This exercise uses calculated data for 11 films with (110) faces. The table gives ionisation energy, band gap and surface energy, obtained with PBEsol in ABINIT.

```
crystal	crystal structure	film	ionisation energy (eV)	band gap (eV)	surface energy (J/m²)
CdSe(110)	zinc blende	8.6 Å	5.71	1.34	0.33
ZrHfO4(110)	I4_1/a	7.1 Å	5.84	3.53	1.14
AlP(110)	zinc blende	15.5 Å	5.72	1.11	1.00
RbH(110)	rock salt	16.8 Å	3.16	2.30	0.27
ZnTe(110)	zinc blende	8.6 Å	5.17	1.84	0.33
NaBr(110)	rock salt	4.2 Å	6.20	3.95	0.25
CsI(110)	rock salt	10.8 Å	5.20	3.55	0.15
NaI(110)	rock salt	11.3 Å	5.56	3.18	0.23
RbBr(110)	rock salt	14.5 Å	5.50	3.79	0.21
BP(110)	zinc blende	14.4 Å	5.49	0.26	2.20
GaP(110)	zinc blende	9.6 Å	5.32	0.86	0.89
```

The surface energy and the band gap are roughly opposed here. A higher surface energy generally comes with a smaller band gap. An example against the trend is ZrHfO4(110) compared with CdSe(110). With 1.14 J/m² against 0.33 J/m², ZrHfO4(110) has the higher surface energy. Its band gap, however, is larger: 3.53 eV against 1.34 eV. We now average the band gap over two groups. For the 3 crystals that contain phosphorus, the mean is 0.74 eV. For all others it is 2.94 eV. The band gap ranges from 0.26 eV for BP(110) to 3.95 eV for NaBr(110). So NaBr(110) has the largest value, and BP(110) has the smallest.